# Bulk modulus and lattice parameter b across crystals of space group P1 that contain arsenic

Below are 10 crystals of space group P1 that contain arsenic. The bulk modulus and lattice parameter b shown for them are MACE-MPA-0 results from MACE.

```
crystal        bulk modulus (GPa)   b (Å)
AlGa2In2As5                    59  7.2260
Si2AsP3O14                    148  6.4347
Ta2SbAsO8                      77  5.6911
Ga6In2SbAsP6                   70  8.1061
Al5Sb3AsP                      61  7.2692
Al2Ga4As3P3                    81  6.8812
Al5SbAsP3                      85  6.9236
ReWMo2As4P4                   158  6.1293
Al6GaInB4As12                  72  7.7237
Si2As3PO14                    123  6.5887
```

Ga6In2SbAsP6 has the largest lattice parameter b here, 8.1061 Å. Ta2SbAsO8 has the smallest, 5.6911 Å. The lattice parameter b and the bulk modulus tend to go opposite ways. A larger lattice parameter b usually comes with a lower bulk modulus. There can be exceptions.

Not every pair follows this. For Si2As3PO14, the lattice parameter b is 6.5887 Å, above the 5.6911 Å of Ta2SbAsO8. But the bulk modulus of Si2As3PO14 is 123 GPa, which is higher than the 77 GPa of Ta2SbAsO8. Now split the table. 3 crystals contain indium. Their mean lattice parameter b is 7.6853 Å. The others average 6.5597 Å.